The volume per atom, minimum direct gap and density of crystals of three elements

For 11 crystals of three elements I calculated the volume per atom, minimum direct gap and density with PBE+D3, running the calculations in Quantum ESPRESSO. The results are in the table that follows. The column for mean atomic mass needs no calculation. It follows from the formula of each crystal.

\begin{tabular}{lrrrrr}
\hline
crystal & structure & volume per atom (Å³) & minimum direct gap (eV) & mean atomic mass (u) & density (g/cm³) \\
\hline
NaNO2 & Imm2 & 13.6 & 2.6 & 17 & 2.11 \\
NaZnP & P4/nmm & 18.3 & 1.0 & 40 & 3.61 \\
AlInP2 & P3m1 & 23.1 & 1.4 & 51 & 3.66 \\
Zn3CdS4 & P-43m & 20.8 & 1.8 & 55 & 4.37 \\
LiSbO2 & P3m1 & 15.2 & 1.9 & 40 & 4.39 \\
Zn4SeS3 & P-43m & 20.2 & 1.9 & 55 & 4.48 \\
GaAlN2 & P-4m2 & 11.0 & 2.8 & 31 & 4.69 \\
Zn5CdSe6 & P3m1 & 23.5 & 0.9 & 76 & 5.37 \\
Zn3CdSe4 & P-43m & 24.0 & 1.0 & 78 & 5.40 \\
Zn3CdTe4 & P-43m & 30.0 & 1.0 & 102 & 5.67 \\
BiPO4 & Cmcm & 13.6 & 4.1 & 51 & 6.19 \\
\hline
\end{tabular}

The largest volume per atom in the table belongs to Zn3CdTe4, at 30.0 Å³, and the smallest to GaAlN2, at 11.0 Å³. A larger volume per atom usually goes with a higher mean atomic mass here. NaZnP and BiPO4 go against this: with 18.3 Å³ against 13.6 Å³, NaZnP has the larger volume per atom, while its mean atomic mass (40 u) is lower than that of BiPO4 (51 u). Another case I want to point out involves AlInP2 and Zn4SeS3. I obtain a volume per atom of 23.1 Å³ for AlInP2 and 20.2 Å³ for Zn4SeS3, so AlInP2 has the larger volume per atom. The mean atomic mass of AlInP2, however, is lower, with 51 u for AlInP2 against 55 u for Zn4SeS3. Of the crystals in the table, 4 contain cadmium. Their mean volume per atom is 24.6 Å³, while the others average 16.4 Å³.